Table of volume per atom and density, crystals that contain vanadium

For 12 crystals that contain vanadium, the volume per atom and density were calculated with CHGNet 0.3.0 using the chgnet package. The results are collected in the following table. Unlike the other columns, the mean atomic mass is not obtained from the calculations but from the composition.

\begin{tabular}{lrrrr}
\hline
crystal & structure & mean atomic mass (u) & volume per atom (Å³) & density (g/cm³) \\
\hline
CsRbVF6 & F-43m & 42.59 & 20.2 & 3.5 \\
TaVO5 & Cmmm & 44.56 & 17.8 & 4.2 \\
VAl3 & I4/mmm & 32.97 & 14.8 & 3.7 \\
TaNb2VO10 & Pm & 41.26 & 14.0 & 4.9 \\
TaNbV2O10 & Pm & 38.27 & 13.6 & 4.7 \\
TiVSi4 & P2/c & 35.19 & 13.4 & 4.4 \\
V2FeRu & P4/mmm & 64.70 & 12.8 & 8.4 \\
Ta3VO10 & P1 & 53.84 & 12.1 & 7.4 \\
TiVO4 & Pmmm & 27.13 & 10.5 & 4.3 \\
Nb2VN3 & P-6m2 & 46.46 & 10.3 & 7.5 \\
TaVO4 & R-3m & 49.31 & 10.2 & 8.1 \\
VN & NiAs type & 32.47 & 8.7 & 6.2 \\
\hline
\end{tabular}

Crystals with a larger volume per atom tend to have a lower density. V2FeRu and VN run against this tendency. V2FeRu has the larger volume per atom of the two (12.8 Å³ against 8.7 Å³), yet its density is higher (8.4 g/cm³ against 6.2 g/cm³). The higher density of V2FeRu despite its larger volume per atom is explained by its mean atomic mass, which is 64.70 u, compared with 32.47 u for VN. Likewise, TaNb2VO10 does not follow the tendency when set beside TiVO4. Its volume per atom is larger (14.0 Å³ against 10.5 Å³ for TiVO4), and yet its density (4.9 g/cm³) is higher than that of TiVO4 (4.3 g/cm³). Although TaNb2VO10 has the larger volume per atom, it is the denser of the two because its atoms are heavier on average: the mean atomic mass is 41.26 u for TaNb2VO10 against 27.13 u for TiVO4. Of the crystals in the table, CsRbVF6 has the largest volume per atom (20.2 Å³) and VN the smallest (8.7 Å³). For TiVO4 and Nb2VN3 the volume per atom is 10.5 Å³ and 10.3 Å³, nearly equal, whereas the density is clearly different, 4.3 g/cm³ and 7.5 g/cm³.